Calculations with UPET at the PET-MAD-S 1.6 level supply the density and mean nearest-neighbour distance of the 9 crystals of space group F-43m assembled in the table. Only the mean atomic mass is independent of the calculations, being determined by the formula alone.

| crystal | density (g/cm³) | mean nearest-neighbour distance (Å) | mean atomic mass (u) |
|---|---|---|---|
| CsRbInAgI6 | 4.837 | 3.191 | 120.2 |
| Ag2Te | 7.904 | 2.861 | 114.4 |
| CsRbInAgBr6 | 4.583 | 2.947 | 92.0 |
| MgHfZn4 | 7.977 | 2.710 | 77.4 |
| CsRbInAgCl6 | 3.783 | 2.782 | 65.4 |
| BaSrZrSnO6 | 6.226 | 2.233 | 53.1 |
| CsRbSCl6 | 2.958 | 2.609 | 51.5 |
| Si8Ge7C | 3.928 | 2.253 | 46.6 |
| BaSrNiAsO6 | 6.489 | 2.058 | 45.5 |

On the whole, the mean nearest-neighbour distance and the mean atomic mass rise together: where the mean nearest-neighbour distance is larger, the mean atomic mass is usually higher too. A counterexample is provided by CsRbInAgBr6, whose mean nearest-neighbour distance is larger than that of Ag2Te (2.947 Å against 2.861 Å) while its mean atomic mass is lower (92.0 u against 114.4 u). The largest mean nearest-neighbour distance in the set belongs to CsRbInAgI6 (3.191 Å), and the smallest to BaSrNiAsO6 (2.058 Å). Descending a group in the series CsRbInAgCl6 2.782 Å, CsRbInAgBr6 2.947 Å, CsRbInAgI6 3.191 Å, with all other elements fixed, one finds the mean nearest-neighbour distance increasing steadily.